Data for films that contain carbon: calculated density of states near the Fermi level, work function and mean nearest-neighbour distance

The table below lists the density of states near the Fermi level, work function and mean nearest-neighbour distance of 9 films that contain carbon. All values were calculated with PBE in Quantum ESPRESSO.

| crystal | crystal structure | film | DOS within 0.2 eV of the Fermi level (states/eV per atom) | work function (eV) | mean nearest-neighbour distance (Å) |
|---|---|---|---|---|---|
| ScGaBC2(110) | – | 9 Å, Ga at the surface | 0.34 | 4.867 | 1.75 |
| HfTa2V2C5(010) | Imm2 | 6.6 Å | 0.41 | 3.658 | 2.12 |
| Zr4CN3(11-20) | R-3m | 8.2 Å | 0.45 | 2.836 | 2.20 |
| TaVC2(11-20) | R-3m | 4.6 Å | 0.61 | 4.163 | 2.08 |
| Zr4TiC5(100) | C2/m | 4.7 Å | 0.97 | 3.712 | 2.13 |
| TiC(110) | rock salt | 7.7 Å | 0.43 | 4.071 | 2.11 |
| Zr2TiC3(001) | Immm | 9.7 Å | 0.24 | 3.039 | 2.18 |
| ScBeBC2(110) | – | 9 Å, Be at the surface | 0.43 | 5.500 | 1.69 |
| Sc2BC2(110) | – | 9 Å, Sc at the surface | 0.32 | 3.276 | 1.77 |

The mean nearest-neighbour distance and the work function tend to run in opposite directions here. Where the mean nearest-neighbour distance is larger, the work function is mostly smaller. Zr4TiC5(100) and Sc2BC2(110) show an exception. The mean nearest-neighbour distance is larger for Zr4TiC5(100) (2.13 Å, against 1.77 Å for Sc2BC2(110)), yet the work function of Zr4TiC5(100) is larger: 3.712 eV against 3.276 eV. Of the crystals listed, 3 contain zirconium. Their mean work function is 3.196 eV, while that of the others is 4.256 eV.